## Young's modulus, bulk modulus and minimum optical phonon frequency of crystals that contain silver

Consider the 8 crystals that contain silver in the table below, whose Young's modulus, bulk modulus and minimum optical phonon frequency have been obtained from PET-OMat-S calculations run in UPET.

<table>
<tr><th>crystal</th><th>Young's modulus (GPa)</th><th>bulk modulus (GPa)</th><th>min. optical phonon at Γ (cm⁻¹)</th></tr>
<tr><td>AlCuAg (C2/m)</td><td>100.82</td><td>102.8</td><td>45</td></tr>
<tr><td>Sc2ZrNbAg4 (Pmm2)</td><td>76.52</td><td>92.4</td><td>46</td></tr>
<tr><td>CuAgPdSn (Pmmm)</td><td>83.67</td><td>108.9</td><td>46</td></tr>
<tr><td>Ni2AgTe4 (spinel)</td><td>52.16</td><td>61.1</td><td>60</td></tr>
<tr><td>Cu3Ag (Pmmn)</td><td>81.19</td><td>123.5</td><td>72</td></tr>
<tr><td>Ni3Cu2AgSn2 (Pmm2)</td><td>97.48</td><td>125.3</td><td>86</td></tr>
<tr><td>Ni2AgSn (Heusler)</td><td>75.44</td><td>133.4</td><td>139</td></tr>
<tr><td>CoCuAgMo (F-43m)</td><td>97.39</td><td>169.3</td><td>161</td></tr>
</table>

If we order the crystals by bulk modulus, the minimum optical phonon frequency mostly increases along the list, so a higher bulk modulus tends to come with a higher minimum optical phonon frequency. A case that runs against it is AlCuAg, whose bulk modulus of 102.8 GPa exceeds the 61.1 GPa of Ni2AgTe4, while its minimum optical phonon frequency of 45 cm⁻¹ is lower than the value for Ni2AgTe4, 60 cm⁻¹. Of all the crystals in the table, CoCuAgMo has the highest minimum optical phonon frequency, 161 cm⁻¹, and AlCuAg the lowest, 45 cm⁻¹.